# Crystals of three elements and their formation energy, net spin moment per atom and volume per atom

VASP calculations with PBE+U supplied the formation energy, net spin moment per atom and volume per atom of the 17 crystals of three elements tabulated below. Mean atomic masses in the table come directly from the formulas, not from the calculations.

```
crystal,structure,mean atomic mass (u),formation energy (eV/atom),net moment per atom (μB),volume per atom (Å³)
Li2Eu3Ni6,Im-3m,74.7,0.00,1.949,16.68
GdCd4Pd2,P4_2/mnm,117.1,-0.40,1.032,21.78
Gd5In11Ni6,Cmmm,109.2,-0.40,1.637,21.11
Cs2Cr4O9,P4_2/m,41.2,-1.96,0.533,17.52
SrFe2F7,C2,33.2,-3.09,0.000,13.61
Mn5Tl3O14,P31m,50.5,-1.29,0.455,15.27
SrCr2F10,C2,29.4,-3.05,0.000,17.08
Mn2CdO4,Fddd,40.9,-1.87,0.000,12.54
Eu5Zn5In,P-6m2,109.2,-0.27,3.318,27.45
KV3O8,P2_1/m,26.7,-2.37,0.000,14.87
Ni3TeO6,R3,40.0,-1.40,0.200,10.74
Na3Mn2F7,I4/mmm,26.0,-2.89,0.000,14.87
Mn2Pb3O7,I4/mmm,70.3,-1.59,0.510,13.15
Gd3NiGe2,Pnma,112.6,-0.76,3.707,23.25
Gd2PtB10,Pbam,47.5,-0.51,0.000,10.50
Li4Mn3O8,R-3m,21.4,-2.10,0.600,9.63
Rb3Ni2F9,P6_3/mmc,38.9,-2.47,0.429,16.73
```

Split by whether they contain nickel, the crystals give mean net spin moments per atom of 1.584 μB for the 5 that do and 0.537 μB for the others. In most cases, a crystal whose mean atomic mass is higher also has a larger net spin moment per atom. Compared with Li4Mn3O8, Gd2PtB10 has a higher mean atomic mass, 47.5 u against 21.4 u. Even so, its net spin moment per atom of 0.000 μB is smaller than that of Li4Mn3O8, 0.600 μB.